This table holds calculated defect formation energy and gap between filled and empty levels for 6 point defects in crystals that contain sulfur. The method was PBE+D3(BJ), run in VASP 6.6.1.

```
crystal      crystal structure                                                                         defect  defect formation energy (eV)  gap between filled and empty levels (eV)
W4Se7S                    P3m1                                S-on-W antisite (site 2 of 4), cell of 36 atoms                         4.678                                      0.00
Mo4Te2Se3S3               P3m1                              Te-on-Se antisite (site 1 of 3), cell of 36 atoms                         0.723                                      0.29
In8Se5S3                    Pm                                      S vacancy (site 3 of 3), cell of 31 atoms                         2.514                                      0.46
Mo4TeSe4S3                  Cm                               Se-on-S antisite (site 3 of 3), cell of 24 atoms                         0.515                                      0.58
SnSeS                     P3m1                              Se-on-Sn antisite (site 1 of 2), cell of 24 atoms                         1.806                                      0.63
GaInS2                  P6_3mc  Ga-on-In antisite, +1.5% biaxial strain in the (0001) plane, cell of 32 atoms                        -0.299                                      0.74
```

The gap between filled and empty levels ranges from 0.00 eV for the S-on-W antisite in W4Se7S to 0.74 eV for the Ga-on-In antisite in GaInS2. The gap between filled and empty levels tends to fall as the defect formation energy rises. It is mostly smaller where the defect formation energy is higher. The S vacancy in In8Se5S3 is an exception. Its defect formation energy is higher than that of the Te-on-Se antisite in Mo4Te2Se3S3, 2.514 eV against 0.723 eV. Yet its gap between filled and empty levels is larger, 0.46 eV against 0.29 eV. Defect energies refer to exchange of atoms with the pure elements. The defects are neutral.